The table below lists the minimum direct gaps of 6 crystals that contain germanium, which we calculate with mBJ in VASP. The calculations start from crystal structures relaxed with PBE+D3(BJ). The column for mean atomic mass comes from the formula alone and not from the calculations.

```
crystal	mean atomic mass (u)	minimum direct gap (eV)
GeSn2Se6 (C2/m)	87.10	0.7
GeSiC2 (P-6m2)	31.18	1.0
MoGeN2F4 (Amm2)	34.07	3.4
MgGeO3 (P4mm)	28.99	4.3
Ge2CO2 (I-4m2)	37.85	3.1
MoGeAs2F4 (Amm2)	49.30	1.0
```

On the whole, the minimum direct gap falls as the mean atomic mass rises, with some exceptions. An exception is Ge2CO2: its mean atomic mass of 37.85 u is higher than that of GeSiC2 (31.18 u), while its minimum direct gap of 3.1 eV is larger than that of GeSiC2 (1.0 eV). MgGeO3 has the largest minimum direct gap in the table, 4.3 eV, and GeSn2Se6 has the smallest, 0.7 eV.